## Films with (100) faces: computed net spin moment per atom and work function

Below you will find net spin moment per atom and work function of 6 films with (100) faces. The numbers come from r2SCAN calculations run in VASP 6.6.1. Before these calculations, the structures were relaxed with a different method, PBEsol.

```
crystal          crystal structure                    film  net moment per atom (μB)  work function (eV)
FeCo(100)                     Cmmm                   8.3 Å                      2.37               3.808
FeNi(100)                   P4/nmm                   4.9 Å                      1.86               4.297
Fe5Ni2(100)                   C2/m                   8.2 Å                      2.20               4.544
MgMn2InGe2(100)                  –  8 Å, In at the surface                      1.01               4.591
CoCu(100)                     C2/m                  12.1 Å                      0.89               4.850
FeNi2Pd2Pt(100)                 C2                   8.7 Å                      0.97               5.011
```

In most cases a larger net spin moment per atom goes along with a smaller work function. Fe5Ni2(100) and FeNi(100) are a case where it does not hold. Fe5Ni2(100) has 2.20 μB for net spin moment per atom and FeNi(100) has 1.86 μB, yet the work function of Fe5Ni2(100) is larger, at 4.544 eV against 4.297 eV. Of all the crystals listed, FeNi2Pd2Pt(100) has the largest work function (5.011 eV) and FeCo(100) the smallest (3.808 eV).